Using PBE in GPAW with local orbitals, band gaps were calculated for 7 crystals of space group P3m1 that contain sulfur, and the table gives the results. All structures come from an earlier relaxation with r2SCAN, a different method. The mean atomic mass is not a result of the calculations but follows directly from the formula.

```
crystal      mean atomic mass (u)  band gap (eV)
Hg3Te2S                    148.17           0.00
Cd3Hg3SeS5                  98.19           0.00
Cs2Ta2Se3S3                 96.08           0.28
Zn3Te2S                     80.57           0.47
Cd3Pb3SeS5                  99.84           0.58
Zn3Cd3SeS5                  64.39           1.22
Mg3Cd3SeS5                  54.12           1.61
```

Taking the 4 crystals that contain cadmium as one group, their mean band gap is 0.85 eV, against 0.25 eV for the rest. The band gap and the mean atomic mass tend to move in opposite directions: a crystal whose band gap is larger usually has a lower mean atomic mass. Against the trend, the mean atomic mass of Cd3Pb3SeS5 (99.84 u) is higher than that of Cs2Ta2Se3S3 (96.08 u), even though the band gap of Cd3Pb3SeS5 is larger, 0.58 eV against 0.28 eV. Band gaps calculated with PBE are usually smaller than measured ones.